This table holds the maximum atomic spin moment and gap between filled and empty levels that I calculated for 15 point defects in crystals that contain oxygen. The calculations were done with WC in SIESTA. I took the crystal structures from a previous relaxation with PBEsol.

<table>
<tr><th>crystal</th><th>crystal structure</th><th>defect</th><th>max. spin moment of an atom (μB)</th><th>gap between filled and empty levels (eV)</th></tr>
<tr><td>LaFeBi2O6</td><td>R3</td><td>Fe-on-Bi antisite (site 1 of 2), cell of 30 atoms</td><td>4.0</td><td>0.578</td></tr>
<tr><td>CaTi4P6O24</td><td>R-3</td><td>Ti interstitial, cell of 36 atoms</td><td>1.6</td><td>0.000</td></tr>
<tr><td>Ni2SiO4</td><td>spinel</td><td>Ge-doped, cell of 28 atoms</td><td>1.6</td><td>0.677</td></tr>
<tr><td>GeNi2O4</td><td>spinel</td><td>H interstitial, cell of 29 atoms</td><td>1.5</td><td>0.000</td></tr>
<tr><td>CrNiO4</td><td>Cmcm</td><td>16.7% Nb</td><td>1.4</td><td>0.000</td></tr>
<tr><td>ZrHfTi2O8</td><td>C222</td><td>Ti vacancy, cell of 35 atoms</td><td>0.9</td><td>0.904</td></tr>
<tr><td>LiCo3O6</td><td>C2/m</td><td>Co vacancy (site 1 of 2), cell of 29 atoms</td><td>0.8</td><td>0.000</td></tr>
<tr><td>SiSn3O8</td><td>Immm</td><td>Sn vacancy (site 2 of 2), cell of 35 atoms</td><td>0.7</td><td>0.000</td></tr>
<tr><td>ZrSO</td><td>P2_13</td><td>N-doped, cell of 24 atoms</td><td>0.6</td><td>0.122</td></tr>
<tr><td>AlGa2InO6</td><td>R3</td><td>Ga vacancy (site 2 of 2), cell of 39 atoms</td><td>0.4</td><td>0.000</td></tr>
<tr><td>LuAl3O6</td><td>R3</td><td>Al vacancy (site 2 of 3), cell of 39 atoms</td><td>0.4</td><td>0.201</td></tr>
<tr><td>LaTaO4</td><td>P2_1/c</td><td>Ta vacancy, cell of 23 atoms</td><td>0.4</td><td>0.850</td></tr>
<tr><td>SiO2</td><td>C2</td><td>F-doped, cell of 36 atoms</td><td>0.3</td><td>0.886</td></tr>
<tr><td>Ba2CuBrO2</td><td>R-3m</td><td>Ba vacancy, cell of 23 atoms</td><td>0.3</td><td>0.118</td></tr>
<tr><td>GeO2</td><td>P3_221</td><td>11.1% Bi</td><td>0.2</td><td>0.128</td></tr>
</table>

In this table, knowing the gap between filled and empty levels of a crystal tells me little about its maximum atomic spin moment.